This table contains density of states near the Fermi level, substitution energy and distance to the site's neighbours of 10 point defects in crystals that contain niobium, computed at the PBEsol level with the unnamed plane-wave code.

\begin{tabular}{lrrrrr}
\hline
crystal & crystal structure & defect & DOS within 0.4 eV of the Fermi level (states/eV per atom) & substitution energy (eV) & mean distance to neighbours (Å) \\
\hline
NbO & Pm-3m & N-doped, cell of 24 atoms & 0.35 & 1.841 & 2.06 \\
NbVC2 & P-6m2 & B-doped, cell of 36 atoms & 0.72 & -0.030 & 2.20 \\
Zr2TaNb5N5 & Pmm2 & Sn-doped, cell of 26 atoms & 0.57 & 3.885 & 2.33 \\
NbNiSi & half-Heusler & Pt-doped, cell of 24 atoms & 0.69 & -0.256 & 2.58 \\
TaNb2Co3 & P4/mmm & W-doped, cell of 24 atoms & 1.17 & 0.702 & 2.60 \\
NbCuPd6 & P4/mmm & Fe-doped, cell of 32 atoms & 0.71 & 0.042 & 2.72 \\
Nb4WMo3 & P4/mmm & Ta-doped, cell of 32 atoms & 0.73 & 0.249 & 2.80 \\
Nb3ReSe8 & – & Bi-doped, sheet, cell of 36 atoms & 0.37 & 3.369 & 2.83 \\
TaNbAl6 & Cmmm & Zr-doped, −0.75\% biaxial strain in the (010) plane, cell of 32 atoms & 0.19 & -0.090 & 2.83 \\
Nb3Au2 & I4/mmm & V-doped, cell of 25 atoms & 0.67 & 0.342 & 2.98 \\
\hline
\end{tabular}

At the top of the range in substitution energy stands Sn-doped Zr2TaNb5N5 with 3.885 eV. At the bottom stands Pt-doped NbNiSi with -0.256 eV. Across the table, the density of states near the Fermi level shows no clear dependence on the substitution energy. The defect energies refer to the pure elements as the source and sink of exchanged atoms. The defects are neutral.